Using the unnamed code with r2SCAN+rVV10, mean nearest-neighbour distance and minimum direct gap were calculated for 11 films that contain nitrogen. The table gives the results.

| crystal | crystal structure | film | mean nearest-neighbour distance (Å) | minimum direct gap (eV) |
|---|---|---|---|---|
| KCSN(010) | Pbcm | 13.1 Å | 1.707 | 4.6 |
| Si2N2O(010) | Cmc2_1 | 11.0 Å | 1.645 | 3.8 |
| ScAlN2(010) | Pna2_1 | 10.3 Å | 1.899 | 3.0 |
| NaGe2N3(110) | Cmc2_1 | 15.1 Å | 1.896 | 2.9 |
| AlN(110) | zinc blende | 4.6 Å | 1.815 | 2.7 |
| SiGeN2O(010) | Cm | 9.0 Å | 1.682 | 2.5 |
| ZrZnN2(11-20) | P3m1 | 8.2 Å | 1.964 | 2.5 |
| AlGa3PN3(010) | Cm | 8.3 Å | 1.940 | 1.6 |
| Al4As3N(10-10) | – | 14 Å, N at the surface | 2.249 | 1.4 |
| YSc2In2N5(010) | Imm2 | 9.2 Å | 2.261 | 1.4 |
| YScInN3(110) | I4mm | 4.7 Å | 2.218 | 0.9 |

The minimum direct gap ranges from 0.9 eV for YScInN3(110) to 4.6 eV for KCSN(010). Sorting by mean nearest-neighbour distance puts the crystals roughly, but not strictly, in order of falling minimum direct gap.

Compare ScAlN2(010) with SiGeN2O(010). The mean nearest-neighbour distance of ScAlN2(010) is 1.899 Å, that of SiGeN2O(010) 1.682 Å, and yet the minimum direct gap of ScAlN2(010) (3.0 eV) is larger than that of SiGeN2O(010) (2.5 eV). The 3 crystals that contain scandium have a mean minimum direct gap of 1.8 eV. The others average 2.8 eV.